# Defect formation energy and gap between filled and empty levels of point defects in crystals that contain antimony, calculated values

Calculations with PBEsol in VASP supply the defect formation energy and gap between filled and empty levels of the 6 point defects in crystals that contain antimony shown below.

```
crystal       crystal structure                                                                     defect  defect formation energy (eV)  gap between filled and empty levels (eV)
Ga3InSb4                  P-4m2                                          In interstitial, cell of 33 atoms                         1.487                                     0.000
Al4In4Sb5As3                R3m                         As-on-Al antisite (next to 4 Sb), cell of 48 atoms                         1.420                                     0.000
HfTiCo2Sb2                  R3m                 Co vacancy (next to 1 Hf, 4 Sb and 3 Ti), cell of 23 atoms                         2.381                                     0.000
In5Sb2As2P                   Cm                          Sb-on-As antisite (site 2 of 2), cell of 30 atoms                         0.329                                     0.017
RbMnSb                   P4/nmm  H interstitial, −1.5% biaxial strain in the (001) plane, cell of 25 atoms                         0.403                                     0.324
Al3In2Sb3As2                 Cm                Al-on-In antisite (next to 1 As and 3 Sb), cell of 30 atoms                        −0.223                                     0.497
```

A tendency is apparent: the gap between filled and empty levels is mostly smaller in those crystals where the defect formation energy is higher. An exception is found in the H interstitial in RbMnSb and the Sb-on-As antisite in In5Sb2As2P. The defect formation energy of the H interstitial in RbMnSb is higher (0.403 eV against 0.329 eV), but its gap between filled and empty levels, at 0.324 eV, is larger than that of the Sb-on-As antisite in In5Sb2As2P, at 0.017 eV.